This table collects calculated band gap and effective electron mass for 15 crystals of space group Cm, obtained with PBE in VASP. The mean atomic mass is not a calculated result but follows from the formula.

| crystal | band gap (eV) | mean atomic mass (u) | electron mass (mₑ) |
|---|---|---|---|
| Cd5Te2Se2S | 0.383 | 100.73 | 0.055 |
| Zn3Cd5Se8 | 0.594 | 86.87 | 0.063 |
| Zn4Cd4Te7S | 0.469 | 102.28 | 0.065 |
| Mg3ZnCd2Hg2Se8 | 0.761 | 87.25 | 0.089 |
| Ga2Cd3GeO8 | 0.355 | 48.38 | 0.128 |
| SiGeSnN4 | 1.129 | 39.35 | 0.184 |
| MgZn5S6 | 2.204 | 45.30 | 0.185 |
| Na2Sb2TeS3 | 0.865 | 64.16 | 0.218 |
| Al6PN5 | 0.604 | 21.91 | 0.275 |
| Mg3CdO4 | 1.800 | 31.17 | 0.286 |
| AlIn3BP5 | 0.409 | 53.71 | 0.322 |
| Rb6AlGaO6 | 2.440 | 50.39 | 0.375 |
| KScZn2F8 | 4.161 | 30.57 | 0.632 |
| SiGeO4 | 4.096 | 27.45 | 0.648 |
| TaNb3N4O4 | 1.734 | 48.31 | 1.353 |

- Crystals with a larger band gap mostly have a larger effective electron mass as well, though not without exception.
- Against this tendency, SiGeSnN4 combines a larger band gap than AlIn3BP5 (1.129 eV against 0.409 eV) with an effective electron mass that is smaller (0.184 mₑ against 0.322 mₑ).
- The band gap ranges from 0.355 eV for Ga2Cd3GeO8 to 4.161 eV for KScZn2F8.